Calculated mean nearest-neighbour distance and minimum direct gap for crystals of three elements

Using the unnamed code with r2SCAN+rVV10, we computed the mean nearest-neighbour distance and minimum direct gap of 16 crystals of three elements. The table summarizes the results.

<table>
<tr><th>crystal</th><th>structure</th><th>mean nearest-neighbour distance (Å)</th><th>minimum direct gap (eV)</th></tr>
<tr><td>ScAlN2</td><td>P-6m2</td><td>2.032</td><td>2.30</td></tr>
<tr><td>ZnPbO2</td><td>P4mm</td><td>2.090</td><td>2.10</td></tr>
<tr><td>Cu4SeO</td><td>P-43m</td><td>1.895</td><td>1.39</td></tr>
<tr><td>PbSb4Te7</td><td>P-3m1</td><td>3.065</td><td>0.35</td></tr>
<tr><td>Rb3W2Cl9</td><td>P6_3/mmc</td><td>2.627</td><td>1.33</td></tr>
<tr><td>TiSnO3</td><td>cubic perovskite</td><td>2.115</td><td>1.28</td></tr>
<tr><td>MgH2O2</td><td>P-3m1</td><td>1.186</td><td>5.25</td></tr>
<tr><td>GaBAs2</td><td>P-6m2</td><td>2.168</td><td>0.81</td></tr>
<tr><td>MgZrO3</td><td>Imma</td><td>2.036</td><td>3.67</td></tr>
<tr><td>NaGe2N3</td><td>Cmc2_1</td><td>1.909</td><td>3.26</td></tr>
<tr><td>SrTiO3</td><td>cubic perovskite</td><td>2.110</td><td>2.64</td></tr>
<tr><td>K2PdCl4</td><td>P4/mmm</td><td>2.565</td><td>1.74</td></tr>
<tr><td>MgZn2Te3</td><td>P3m1</td><td>2.657</td><td>1.90</td></tr>
<tr><td>ZrHf2Se6</td><td>P-3m1</td><td>2.676</td><td>1.38</td></tr>
<tr><td>KTaO3</td><td>Cmcm</td><td>2.018</td><td>4.61</td></tr>
<tr><td>TiPtS4</td><td>C2/m</td><td>2.406</td><td>0.64</td></tr>
</table>

Across the table, minimum direct gap and mean nearest-neighbour distance mostly move in opposite directions, a larger minimum direct gap usually meaning a smaller mean nearest-neighbour distance. SrTiO3 runs against this trend: its minimum direct gap is larger than that of Cu4SeO (2.64 eV against 1.39 eV), yet its mean nearest-neighbour distance, at 2.110 Å, is larger than the 1.895 Å of Cu4SeO. The largest mean nearest-neighbour distance in the table belongs to PbSb4Te7 (3.065 Å), the smallest to MgH2O2 (1.186 Å).